## Density of states near the Fermi level and work function of films that contain silicon

This table lists density of states near the Fermi level and work function for 11 films that contain silicon, all calculated with PBE in CP2K. For the structures, we started from ones relaxed with PBEsol.

```
crystal,crystal structure,film,DOS within 0.2 eV of the Fermi level (states/eV per atom),work function (eV)
VWMoSi6(100),Fmm2,9.0 Å,0.7,4.31
W3Si5Ge(100),Fmm2,4.6 Å,0.7,4.62
ZrTiSi4(110),C2/m,3.5 Å,0.8,3.25
TiTaSi2Ge2(100),C2,8.5 Å,0.6,4.41
TiPdSi2(100),Pmn2_1,5.9 Å,0.7,4.61
Ba3Al2Si2(100),Immm,8.5 Å,0.8,2.70
NbSi2(0001),P6_422,8.8 Å,0.8,4.18
Ta2NbSi6(001),C222,13.1 Å,0.7,4.34
W3Si4Ge2(001),C2/m,4.5 Å,0.5,4.82
Ni2SiGe(010),Pmc2_1,16.9 Å,0.4,4.38
TiSi(100),Cmmm,9.0 Å,0.8,3.91
```

The largest work function in the table belongs to W3Si4Ge2(001), at 4.82 eV, and the smallest to Ba3Al2Si2(100), at 2.70 eV. Density of states near the Fermi level and work function mostly pull in opposite directions in this table. One exception is W3Si5Ge(100) against Ni2SiGe(010): W3Si5Ge(100) has the higher density of states near the Fermi level (0.7 states/eV per atom versus 0.4 states/eV per atom), but its work function is larger, 4.62 eV versus 4.38 eV.